Table of volume per atom and minimum optical phonon frequency for crystals that contain hydrogen

For 7 crystals that contain hydrogen, the volume per atom and minimum optical phonon frequency were calculated with CHGNet 0.3.0 using the chgnet package, and the results are given in the following table.

| crystal | structure | volume per atom (Å³) | min. optical phonon at Γ (cm⁻¹) |
|---|---|---|---|
| Ba2Fe2H2Se2O | I4/mmm | 19.4 | -38.2 |
| LuH2 | fluorite | 10.6 | 509.6 |
| ZrH2 | fluorite | 9.3 | 810.2 |
| CuH | wurtzite | 8.1 | 62.9 |
| TaH2 | fluorite | 7.8 | 943.3 |
| TiH2 | fluorite | 7.2 | 599.1 |
| VH2 | fluorite | 6.1 | 861.0 |

On the whole, where the volume per atom was larger, the minimum optical phonon frequency was lower. Compared with CuH, LuH2 had a larger volume per atom, 10.6 Å³ against 8.1 Å³, and yet a higher minimum optical phonon frequency, 509.6 cm⁻¹ against 62.9 cm⁻¹, contrary to the tendency. The minimum optical phonon frequency ranged from -38.2 cm⁻¹ for Ba2Fe2H2Se2O to 943.3 cm⁻¹ for TaH2.

The phonon frequencies were listed in the table with imaginary modes given as negative numbers. Any such mode showed that the structure was not stable in this form.